Here we look at 12 films that contain sulfur. The table shows their ionisation energy, electron affinity and minimum direct gap. We calculated these values with r2SCAN, using the unnamed code. Before these calculations, the structures were relaxed. The method used for that step was PBEsol.

| crystal | crystal structure | film | ionisation energy (eV) | electron affinity (eV) | minimum direct gap (eV) |
|---|---|---|---|---|---|
| Sn3Te2S(10-10) | P-3m1 | 7.5 Å | 5.06 | 4.395 | 0.8 |
| In2CuAgS4(100) | I-4 | 11.2 Å | 5.25 | 4.025 | 1.3 |
| Zn2CdHgS4(11-20) | P3m1 | 5.9 Å | 6.22 | 3.810 | 2.4 |
| WPbS4(001) | I4_1/a | 15.5 Å | 6.27 | 5.247 | 1.1 |
| Zn2Sn2SO5(001) | – | 12 Å, S at the surface | 6.21 | 5.559 | 0.7 |
| ZrS2(001) | P2_1/c | 6.2 Å | 6.69 | 5.186 | 1.5 |
| Mg5Se2S3(010) | Cm | 4.1 Å | 6.88 | 2.959 | 3.9 |
| MgZn2CdS4(11-20) | P3m1 | 7.8 Å | 6.40 | 3.421 | 3.0 |
| Hg5Te2Se2S(11-20) | R3m | 8.8 Å | 5.33 | 4.459 | 0.9 |
| ZnS(11-20) | R3m | 7.6 Å | 6.41 | 3.215 | 3.2 |
| TiCdCu2S4(100) | I-42m | 13.6 Å | 6.41 | 5.715 | 0.9 |
| MgCdSeS(11-20) | P3m1 | 6.3 Å | 6.40 | 3.455 | 2.9 |

The electron affinity is largest for TiCdCu2S4(100). Its value is 5.715 eV. The electron affinity is smallest for Mg5Se2S3(010). Its value is 2.959 eV. A pattern appears when we sort by electron affinity. As the electron affinity becomes larger, the minimum direct gap mostly becomes smaller. Some crystals may break the pattern. Take WPbS4(001) and Sn3Te2S(10-10) as a counterexample. Their electron affinity values are 5.247 eV and 4.395 eV. Their minimum direct gap values are 1.1 eV and 0.8 eV. So WPbS4(001) has the larger electron affinity, but its minimum direct gap is larger. Take the 3 crystals that contain magnesium. Their electron affinity averages 3.278 eV. The other crystals average 4.623 eV.